### Results for crystals that contain oxygen: net spin moments per atom

We calculated the net spin moments per atom of 11 crystals that contain oxygen with r2SCAN. The runs were done in VASP. The table below collects the results. We used structures relaxed previously with PBE+U. The mean atomic mass is not a computed result. It follows directly from the chemical formula.

```
crystal	mean atomic mass (u)	net moment per atom (μB)
VNi2As2O8 (P2_1/c)	34.32	0.00
K3CoPdO4 (Cmcm)	38.52	0.00
Sr2FeSn2O7 (P-42_1m)	48.37	0.00
TiVAgO4 (Cmcm)	38.67	0.00
RbNaFeO2 (C2/c)	39.26	0.00
CrCu2SiO5 (P4/nmm)	31.91	0.22
Na3CrB2O6 (P2_1/c)	19.88	0.25
Y3CrO6 (Cmc2_1)	41.47	0.30
CaCr2CdO6 (Pmc2_1)	35.25	0.40
VMn3Ag2O8 (P31c)	39.96	0.86
Ba3Mn3Fe2O12 (P-62m)	44.02	0.92
```

The net spin moment per atom and the mean atomic mass show no clear relation in this table.

The results say nothing about whether all of these crystals can be made. Several may exist only on paper.